## Electron affinity and band gap of films with (001) faces

The table lists the electron affinity and band gap of 15 films with (001) faces. All values were calculated with HSE06 in VASP 6.6.1. The crystal structures were relaxed with PBEsol before these calculations.

| crystal | crystal structure | film | electron affinity (eV) | band gap (eV) |
|---|---|---|---|---|
| NaAsF6(001) | Fm-3m | 8.1 Å | 3.99 | 7.7 |
| KCl(001) | rock salt | 15.6 Å | 0.97 | 6.2 |
| SiO2(001) | P4_32_12 | 8.8 Å | 4.02 | 5.3 |
| Rb2KI3(001) | – | 10 Å, Rb at the surface | 1.21 | 4.9 |
| AlN(001) | rock salt | 6.1 Å | 1.42 | 4.2 |
| TeO2(001) | P4_32_12 | 11.2 Å | 2.61 | 4.2 |
| HfO2(001) | rutile | 4.8 Å | 1.88 | 3.9 |
| HfTiO4(001) | P2/c | 7.6 Å | 3.23 | 3.8 |
| GeSnO4(001) | P-42_1m | 6.1 Å | 6.17 | 3.0 |
| TiO2(001) | rutile | 4.4 Å | 3.33 | 3.0 |
| Sb2O3(001) | Pccn | 10.8 Å | 3.13 | 2.9 |
| AgCl(001) | – | 11 Å, Ag at the surface | 3.82 | 2.6 |
| Si(001) | diamond | 9.5 Å, H-capped | 3.54 | 2.0 |
| InI(001) | Cmcm | 11.7 Å | 3.42 | 2.0 |
| Li4NF(001) | I4_1/a | 7.4 Å | 1.39 | 1.6 |

In the table, the electron affinity ranges from 0.97 eV for KCl(001) to 6.17 eV for GeSnO4(001). So GeSnO4(001) has the largest electron affinity and KCl(001) the smallest electron affinity. We see no clear link between the electron affinity and the band gap here.